Crystals of space group C2 that contain phosphorus: calculated transverse speed of sound, bulk modulus and Young's modulus

The table below lists the transverse speed of sound, bulk modulus and Young's modulus of 12 crystals of space group C2 that contain phosphorus, as calculated with PET-OMat-S in UPET 0.3.1.

| crystal | transverse speed of sound (km/s) | bulk modulus (GPa) | Young's modulus (GPa) |
|---|---|---|---|
| Ta3Nb3PN5 | 3.96 | 284.8 | 421.08 |
| Mg2Si2AsP3 | 3.48 | 67.1 | 81.24 |
| Ta3NbP4 | 3.38 | 202.3 | 285.69 |
| Al6Sb2AsP3 | 3.34 | 66.4 | 92.75 |
| Ta4AsP3 | 3.11 | 203.2 | 279.10 |
| Zn2Ge2SbP3 | 2.99 | 62.8 | 99.81 |
| Zn2Ge2Sb3P | 2.34 | 50.1 | 71.40 |
| In4SbAsP2 | 2.22 | 48.2 | 63.34 |
| Cd4P6ICl | 2.17 | 39.1 | 54.66 |
| Cd2Sn2As3P | 2.12 | 47.7 | 60.33 |
| Cd2Ge2BiAs2P | 1.98 | 46.7 | 57.69 |
| Cd2Ge2Bi2AsP | 1.63 | 41.5 | 43.60 |

In general, crystals with a higher transverse speed of sound also have a higher bulk modulus, although the relation is not strict. This does not hold for Mg2Si2AsP3 and Ta4AsP3. The transverse speed of sound is 3.48 km/s for Mg2Si2AsP3 and 3.11 km/s for Ta4AsP3, whereas the bulk modulus is 67.1 GPa for Mg2Si2AsP3 and 203.2 GPa for Ta4AsP3, so that the bulk modulus of Mg2Si2AsP3 is lower. Averaged over the 4 crystals that contain cadmium, the transverse speed of sound is 1.98 km/s. For the others, the average is 3.10 km/s.